Volume per atom and net spin moment per atom for a set of crystals that contain tantalum

This table gives volume per atom and net spin moment per atom for 13 crystals that contain tantalum. None of these values are measured. They come from PBE calculations carried out in VASP 6.6.1. Unlike the other columns, the mean atomic mass follows from the chemical formula and needs no calculation. PBE usually gives volumes slightly larger than measured, and so densities slightly too low.

```json
[
  {"crystal": "Ta9Mn2Os4", "structure": "Cmm2", "mean atomic mass (u)": 166.62, "volume per atom (Å³)": 16.3, "net moment per atom (μB)": 0.00},
  {"crystal": "Ta2FeRu", "structure": "P4/mmm", "mean atomic mass (u)": 129.70, "volume per atom (Å³)": 15.2, "net moment per atom (μB)": 0.35},
  {"crystal": "TiTa8AlC6", "structure": "P-6m2", "mean atomic mass (u)": 99.66, "volume per atom (Å³)": 13.1, "net moment per atom (μB)": 0.03},
  {"crystal": "Ta2NbCo3Ge3", "structure": "Ima2", "mean atomic mass (u)": 94.39, "volume per atom (Å³)": 14.3, "net moment per atom (μB)": 0.18},
  {"crystal": "Ta2Cr3Si", "structure": "P6_3/mmc", "mean atomic mass (u)": 91.00, "volume per atom (Å³)": 13.8, "net moment per atom (μB)": 0.00},
  {"crystal": "Ta3Co5Si2", "structure": "P4/mbm", "mean atomic mass (u)": 89.37, "volume per atom (Å³)": 13.0, "net moment per atom (μB)": 0.07},
  {"crystal": "Ta2MnB2", "structure": "P4/mbm", "mean atomic mass (u)": 87.69, "volume per atom (Å³)": 11.3, "net moment per atom (μB)": 0.11},
  {"crystal": "Ta7Mn6C8", "structure": "P6/m", "mean atomic mass (u)": 80.59, "volume per atom (Å³)": 11.3, "net moment per atom (μB)": 0.28},
  {"crystal": "TaNb2Mn3Co6", "structure": "P6_3mc", "mean atomic mass (u)": 73.76, "volume per atom (Å³)": 12.5, "net moment per atom (μB)": 0.49},
  {"crystal": "Ta6Be15Ni8", "structure": "Fm-3m", "mean atomic mass (u)": 58.29, "volume per atom (Å³)": 10.5, "net moment per atom (μB)": 0.00},
  {"crystal": "Ta2VO6", "structure": "P-42_1m", "mean atomic mass (u)": 56.54, "volume per atom (Å³)": 11.7, "net moment per atom (μB)": 0.32},
  {"crystal": "TaFeGe2O6", "structure": "Fm-3m", "mean atomic mass (u)": 47.80, "volume per atom (Å³)": 11.5, "net moment per atom (μB)": 0.10},
  {"crystal": "Ca2TaFeO6", "structure": "I4/m", "mean atomic mass (u)": 41.29, "volume per atom (Å³)": 12.1, "net moment per atom (μB)": 0.50}
]
```

The mean atomic mass and the volume per atom tend to go together in this table: a higher mean atomic mass usually comes with a larger volume per atom. Ta2MnB2 and Ca2TaFeO6 go against this trend. Ta2MnB2 has the higher mean atomic mass of the two (87.69 u against 41.29 u), yet its volume per atom (11.3 Å³) is smaller than that of Ca2TaFeO6 (12.1 Å³). The volume per atom is largest for Ta9Mn2Os4 (16.3 Å³) and smallest for Ta6Be15Ni8 (10.5 Å³).